We ran PBE calculations in FLEUR on 10 crystals that contain aluminium and collected their band gaps in the table below. The atomic positions and cell shapes used here were obtained earlier with PBEsol. Keep in mind that the mean atomic mass is fixed by the formula and is not an output of the calculations.

```
crystal     structure  band gap (eV)  mean atomic mass (u)
Al4GaN5          R-3m           3.25                  24.8
Sc4AlN5          Immm           0.22                  27.7
AlGa2N3          Imm2           2.48                  34.7
Al2InN3        P6_3mc           1.34                  35.1
Al2GaInNi4       Pmmm           0.00                  59.2
Al2SbAs         P-4m2           0.73                  62.7
Al2RhRu        P4/mmm           0.00                  64.5
NbAlCoRu         P4mm           0.00                  70.0
AlFeNi3Pd3      P-4m2           0.00                  72.3
Al2GaPt2         P3m1           0.00                 102.8
```

If you sort by band gap, you will see the mean atomic mass fall as the band gap rises for most of the crystals, though not for every one. For Al2InN3 and Sc4AlN5 the rule breaks down. The band gap is 1.34 eV for Al2InN3 and 0.22 eV for Sc4AlN5, while the mean atomic mass is 35.1 u for Al2InN3 and 27.7 u for Sc4AlN5, so the mean atomic mass of Al2InN3 is higher. The 4 crystals that contain nitrogen have a mean band gap of 1.82 eV. The others average 0.12 eV.